## Computed formation energy and mean nearest-neighbour distance, crystals of three elements

I ran MACE-MPA-0 calculations in MACE 0.3.16 for 11 crystals of three elements and collected their formation energy and mean nearest-neighbour distance in the table below.

```json
[
  {"crystal": "TaSiGe", "structure": "Cm", "formation energy (eV/atom)": -0.2793, "mean nearest-neighbour distance (Å)": 2.7133},
  {"crystal": "MoSiSn", "structure": "P3_212", "formation energy (eV/atom)": 0.0726, "mean nearest-neighbour distance (Å)": 2.7121},
  {"crystal": "W2Si3Ge", "structure": "Amm2", "formation energy (eV/atom)": -0.2412, "mean nearest-neighbour distance (Å)": 2.6142},
  {"crystal": "Sc2CO", "structure": "R-3m", "formation energy (eV/atom)": -1.9889, "mean nearest-neighbour distance (Å)": 2.2807},
  {"crystal": "Co2NiSi6", "structure": "C2/m", "formation energy (eV/atom)": -0.4664, "mean nearest-neighbour distance (Å)": 2.3230},
  {"crystal": "TiSiO4", "structure": "Cc", "formation energy (eV/atom)": -3.0482, "mean nearest-neighbour distance (Å)": 1.6622},
  {"crystal": "AlFeCo2", "structure": "Heusler", "formation energy (eV/atom)": -0.3448, "mean nearest-neighbour distance (Å)": 2.4769},
  {"crystal": "Ti2BrN", "structure": "Pmm2", "formation energy (eV/atom)": -0.8069, "mean nearest-neighbour distance (Å)": 2.3028},
  {"crystal": "Ta3VN5", "structure": "Cm", "formation energy (eV/atom)": -1.0686, "mean nearest-neighbour distance (Å)": 2.0730},
  {"crystal": "In2Ni3Au", "structure": "P6/mmm", "formation energy (eV/atom)": -0.0472, "mean nearest-neighbour distance (Å)": 2.6275},
  {"crystal": "MgSnO3", "structure": "Pca2_1", "formation energy (eV/atom)": -2.1740, "mean nearest-neighbour distance (Å)": 2.0639}
]
```

The formation energy ranges from −3.0482 eV/atom for TiSiO4 to 0.0726 eV/atom for MoSiSn. On the whole, the mean nearest-neighbour distance is larger where the formation energy is higher. One pair that does not fit is In2Ni3Au (formation energy −0.0472 eV/atom, mean nearest-neighbour distance 2.6275 Å) and TaSiGe (formation energy −0.2793 eV/atom, mean nearest-neighbour distance 2.7133 Å). The formation energy of In2Ni3Au is higher, and still its mean nearest-neighbour distance is smaller. Mean formation energy: −2.4037 eV/atom for the 3 crystals that contain oxygen, −0.3977 eV/atom for the others.